### Values of band gap, effective hole mass and effective electron mass in crystals that contain hafnium

This entry gives the calculated band gap, effective hole mass and effective electron mass for 10 crystals that contain hafnium, obtained with r2SCAN+D3(BJ) in the unnamed plane-wave code. Calculations of this kind do not show whether all of these crystals can be made. Some of them exist only on paper.

```json
[
  {"crystal": "Ba2HfSe4", "structure": "I4/mmm", "band gap (eV)": 0.8, "hole mass (mₑ)": 0.8, "electron mass (mₑ)": 0.23},
  {"crystal": "HfSiS4", "structure": "I4_1/amd", "band gap (eV)": 2.1, "hole mass (mₑ)": 1.0, "electron mass (mₑ)": 0.37},
  {"crystal": "Zr3HfSe8", "structure": "P-4m2", "band gap (eV)": 0.7, "hole mass (mₑ)": 0.3, "electron mass (mₑ)": 0.54},
  {"crystal": "ThCa2HfBr12", "structure": "Pmm2", "band gap (eV)": 1.6, "hole mass (mₑ)": 1.1, "electron mass (mₑ)": 1.35},
  {"crystal": "ZrHfSn2S8", "structure": "Pm", "band gap (eV)": 1.3, "hole mass (mₑ)": 0.8, "electron mass (mₑ)": 0.77},
  {"crystal": "ZrHf4Se8S2", "structure": "P3m1", "band gap (eV)": 0.6, "hole mass (mₑ)": 0.3, "electron mass (mₑ)": 0.54},
  {"crystal": "ZrHfSe6", "structure": "P-1", "band gap (eV)": 0.6, "hole mass (mₑ)": 0.6, "electron mass (mₑ)": 0.42},
  {"crystal": "HfPtSe4", "structure": "P2/m", "band gap (eV)": 0.4, "hole mass (mₑ)": 0.4, "electron mass (mₑ)": 0.34},
  {"crystal": "ZrHf2TiO8", "structure": "R3m", "band gap (eV)": 2.3, "hole mass (mₑ)": 0.7, "electron mass (mₑ)": 2.72},
  {"crystal": "Hf2AlPt2Sb", "structure": "I-42d", "band gap (eV)": 1.2, "hole mass (mₑ)": 0.5, "electron mass (mₑ)": 0.74}
]
```

A larger effective hole mass generally goes along with a larger band gap in this table, although the trend is not strict. Compared with ZrHf2TiO8, ThCa2HfBr12 has a larger effective hole mass (1.1 mₑ against 0.7 mₑ) and still a band gap that is smaller (1.6 eV against 2.3 eV). Averaged over the 5 crystals that contain selenium, the band gap is 0.6 eV. The remaining crystals average 1.7 eV.